This table gathers calculated volume per atom and density for 9 crystals that contain nickel. The calculations were done in LAMMPS with EAM.

```
crystal,volume per atom (Å³),density (g/cm³)
Fe2Ni3Au3 (P-4m2),13.40,13.61
Al2Ni3Pt3 (Pmmm),13.42,12.61
AlCoNiPt (Pmmm),12.99,10.86
FeNi2 (P2/m),10.45,9.18
Ni2Cu (I4/mmm),11.34,8.83
FeNi (Pmm2),11.29,8.42
Fe6NiCu (P4/mmm),11.84,8.02
Al3CoNi2 (P2/m),11.49,6.20
Al3Ni2 (P-3m1),13.43,4.90
```

- Al3Ni2 has the largest volume per atom here, 13.43 Å³, while FeNi2 has the smallest volume per atom, 10.45 Å³.
- Knowing the density of a crystal here tells us little about its volume per atom.
- A crystal's density is its mean atomic mass divided by its volume per atom. In practice we take the mass in u and the volume in Å³, and then multiply by 1.6605 to express the density in g/cm³.
- Taking only the 4 crystals that contain aluminium, we get a mean volume per atom of 12.83 Å³. The other crystals give 11.66 Å³.